## Data set on crystals that contain bismuth: density, volume per atom and formation energy

The table below lists the density, volume per atom and formation energy of 16 crystals that contain bismuth, as calculated with PBE+D3(BJ) in VASP 6.6.1.

```
crystal               structure  density (g/cm³)  volume per atom (Å³)  formation energy (eV/atom)
AlBiO3         cubic perovskite              8.8                 10.68                     -2.1402
TaBiTe4                    P2/m              8.2                 30.27                     -0.1626
BiP                         R3m              8.1                 24.74                      0.0452
AlIn3Bi2Sb2                Fmm2              7.7                 27.76                      0.0397
Bi3SbTe5Se                   Cm              7.6                 32.21                     -0.2220
Bi3As3Te4Se2               P3m1              7.5                 27.89                     -0.0900
GeBi2I2                    R-3m              7.4                 33.52                     -0.3193
InBi2SbTe4Se2                Cm              7.2                 30.58                     -0.2541
SnBi2P2I2                   R3m              7.1                 28.49                     -0.0938
InBiSe3                  P2_1/m              7.0                 26.62                     -0.4439
BiTeI                    P6_3mc              6.9                 37.22                     -0.4974
BiSb7Te12                   R3m              6.8                 31.68                     -0.1404
Bi4Sb4Te6SeS5                Pm              6.8                 28.48                     -0.2981
ScBiPI                     P3m1              6.4                 26.87                     -0.3627
NbBiP2I2                   P2/m              6.2                 27.38                     -0.0302
Mg10GeBi                     C2              3.3                 21.69                     -0.0411
```

Of the crystals listed, BiP has the highest formation energy, 0.0452 eV/atom, and AlBiO3 has the lowest formation energy, -2.1402 eV/atom. No tendency linking the formation energy to the volume per atom could be identified from these data.